**Calculated values of density of states near the Fermi level and Fermi velocity for crystals of space group Pmm2 that contain tungsten**

For 7 crystals of space group Pmm2 that contain tungsten, the density of states near the Fermi level and Fermi velocity were calculated with LDA using FLEUR. The results are given in the table below. Structural relaxation had been carried out beforehand with PBEsol, and those structures were used without change. The mean atomic mass was not calculated but followed directly from the formula of each crystal.

```json
[
  {"crystal": "AgIrWMo", "mean atomic mass (u)": 144.97, "DOS within 0.2 eV of the Fermi level (states/eV per atom)": 0.684, "mean Fermi velocity (×10⁵ m/s)": 3.9},
  {"crystal": "AgIrW2", "mean atomic mass (u)": 166.94, "DOS within 0.2 eV of the Fermi level (states/eV per atom)": 0.656, "mean Fermi velocity (×10⁵ m/s)": 4.0},
  {"crystal": "CuIrW2", "mean atomic mass (u)": 155.86, "DOS within 0.2 eV of the Fermi level (states/eV per atom)": 0.644, "mean Fermi velocity (×10⁵ m/s)": 4.1},
  {"crystal": "NbWSiC", "mean atomic mass (u)": 79.21, "DOS within 0.2 eV of the Fermi level (states/eV per atom)": 0.441, "mean Fermi velocity (×10⁵ m/s)": 4.1},
  {"crystal": "CuIrWMo", "mean atomic mass (u)": 133.89, "DOS within 0.2 eV of the Fermi level (states/eV per atom)": 0.662, "mean Fermi velocity (×10⁵ m/s)": 4.1},
  {"crystal": "PtIrWMo", "mean atomic mass (u)": 166.77, "DOS within 0.2 eV of the Fermi level (states/eV per atom)": 0.510, "mean Fermi velocity (×10⁵ m/s)": 5.3},
  {"crystal": "PtIrW2", "mean atomic mass (u)": 188.75, "DOS within 0.2 eV of the Fermi level (states/eV per atom)": 0.479, "mean Fermi velocity (×10⁵ m/s)": 5.5}
]
```

The Fermi velocity was highest for PtIrW2 (5.5 ×10⁵ m/s) and lowest for AgIrWMo (3.9 ×10⁵ m/s). The Fermi velocity tended to be lower where the density of states near the Fermi level was higher, with some exceptions. An exception was PtIrWMo, whose density of states near the Fermi level of 0.510 states/eV per atom exceeded the 0.441 states/eV per atom of NbWSiC, while its Fermi velocity of 5.3 ×10⁵ m/s was higher than the 4.1 ×10⁵ m/s of NbWSiC.